**Density and mean nearest-neighbour distance of crystals of two elements**

Below, the table shows the density and mean nearest-neighbour distance of 9 crystals of two elements, as we calculate them with EAM in LAMMPS 22 Jul 2025. The formula of each crystal fixes its mean atomic mass, so this column is not a result of the calculations.

| crystal | structure | mean atomic mass (u) | density (g/cm³) | mean nearest-neighbour distance (Å) |
|---|---|---|---|---|
| Al2Ni | P-3m1 | 37.6 | 4.65 | 2.502 |
| AlAg | Pbcm | 67.4 | 6.66 | 2.846 |
| TiCo2 | cubic Laves | 55.2 | 7.00 | 2.543 |
| Al4Cu15 | P4/mmm | 55.8 | 7.49 | 2.531 |
| TiAg3 | Cu3Au type | 92.9 | 8.92 | 2.903 |
| FePd3 | Pmmm | 93.8 | 11.12 | 2.663 |
| WMo2 | C2/m | 125.2 | 13.17 | 2.730 |
| AgAu | CsCl type | 152.4 | 14.75 | 2.815 |
| Au4Mo | C2/m | 176.8 | 17.09 | 2.875 |

The mean nearest-neighbour distance ranges from 2.502 Å for Al2Ni up to 2.903 Å for TiAg3. Most crystals follow one pattern here: the higher the mean atomic mass, the larger the mean nearest-neighbour distance. Compared with TiAg3, AgAu goes against the trend. It has a higher mean atomic mass, 152.4 u instead of 92.9 u, and still its mean nearest-neighbour distance of 2.815 Å is smaller than the 2.903 Å of TiAg3.